**Minimum direct gap and ionisation energy for a set of films with (110) faces**

Below are calculated minimum direct gap and ionisation energy for 7 films with (110) faces. The calculations used HSE06@PBE and ran in GPAW. The structures themselves were not relaxed here. That was done before, with PBE.

| crystal | crystal structure | film | minimum direct gap (eV) | ionisation energy (eV) |
|---|---|---|---|---|
| BaSe(110) | rock salt | 4.7 Å | 3.24 | 4.86 |
| SiGe(110) | zinc blende | 5.9 Å, H-capped | 2.17 | 5.10 |
| AlSb(110) | zinc blende | 15.4 Å | 1.87 | 5.13 |
| CaHF(110) | half-Heusler | 5.8 Å | 5.20 | 5.47 |
| CsI(110) | CsCl type | 9.9 Å | 4.15 | 5.57 |
| InP(110) | zinc blende | 8.4 Å | 1.83 | 5.63 |
| Al2O3(110) | C2/m | 11.4 Å | 5.04 | 7.83 |

The ionisation energy and the minimum direct gap vary here without a clear connection. Al2O3(110) has the highest ionisation energy in the table, at 7.83 eV. BaSe(110) has the lowest, at 4.86 eV.